### Crystals of space group R-3m compared by densities of states near the Fermi level

For 13 crystals of space group R-3m, the table gives densities of states near the Fermi level. The values come from PBE calculations that I run in CP2K 2026.2. The mean atomic mass is taken from the formula, not from the calculations.

| crystal | DOS within 0.2 eV of the Fermi level (states/eV per atom) | mean atomic mass (u) |
|---|---|---|
| ZnHg | 0.3 | 132.99 |
| Li2ScTaIr4 | 0.5 | 126.08 |
| NiPd | 1.5 | 82.56 |
| HfMoC2 | 0.3 | 74.62 |
| TiNb | 1.6 | 70.39 |
| ZrHf2Ti2N5 | 0.4 | 61.40 |
| HfNbO4 | 1.0 | 55.90 |
| Al4CoRh | 0.5 | 44.96 |
| Al4NiRu | 0.6 | 44.62 |
| FeNiSi4 | 0.4 | 37.81 |
| Sc5PN4 | 0.2 | 31.18 |
| Ti4CN3 | 0.4 | 30.69 |
| Ca2Mg3Si | 0.7 | 30.19 |

TiNb has the highest density of states near the Fermi level in the table, 1.6 states/eV per atom, and Sc5PN4 the lowest, 0.2 states/eV per atom. I see no clear relation between the mean atomic mass and the density of states near the Fermi level in this table.